### Debye temperature, shear modulus and elastic constant C33 of crystals that contain titanium

Below are Debye temperature, shear modulus and elastic constant C33 of 9 crystals that contain titanium. They come from PET-OMat-S calculations run in UPET 0.3.1.

```json
[
  {"crystal": "HfTi2N3 (P-3m1)", "elastic Debye temperature (K)": 633, "shear modulus (GPa)": 147, "C33 (GPa)": 423},
  {"crystal": "HfTi2W3N6 (P3m1)", "elastic Debye temperature (K)": 592, "shear modulus (GPa)": 186, "C33 (GPa)": 627},
  {"crystal": "TiCoPd3Si10 (R3m)", "elastic Debye temperature (K)": 381, "shear modulus (GPa)": 41, "C33 (GPa)": 201},
  {"crystal": "Ti2Mo2CN3 (P3m1)", "elastic Debye temperature (K)": 753, "shear modulus (GPa)": 171, "C33 (GPa)": 658},
  {"crystal": "TiAlIrRu (P4mm)", "elastic Debye temperature (K)": 435, "shear modulus (GPa)": 108, "C33 (GPa)": 392},
  {"crystal": "TiTaW2 (P4mm)", "elastic Debye temperature (K)": 259, "shear modulus (GPa)": 58, "C33 (GPa)": 243},
  {"crystal": "Ti6SeS5 (P-6m2)", "elastic Debye temperature (K)": 597, "shear modulus (GPa)": 97, "C33 (GPa)": 287},
  {"crystal": "TiCoNiSi3 (R3m)", "elastic Debye temperature (K)": 482, "shear modulus (GPa)": 60, "C33 (GPa)": 246},
  {"crystal": "TiMnAl2O6 (R3)", "elastic Debye temperature (K)": 704, "shear modulus (GPa)": 88, "C33 (GPa)": 309}
]
```

For the elastic constant C33, TiCoPd3Si10 marks the low end of the table and Ti2Mo2CN3 the high end. Sorting by the shear modulus roughly sorts the crystals by the elastic constant C33 as well, in the same direction. One exception involves HfTi2W3N6 and Ti2Mo2CN3. Of the two, HfTi2W3N6 has the higher shear modulus, 186 GPa to 171 GPa. Its elastic constant C33, at 627 GPa, is lower than the 658 GPa of Ti2Mo2CN3. The 3 crystals that contain nitrogen have a mean elastic constant C33 of 569 GPa. The others average 280 GPa.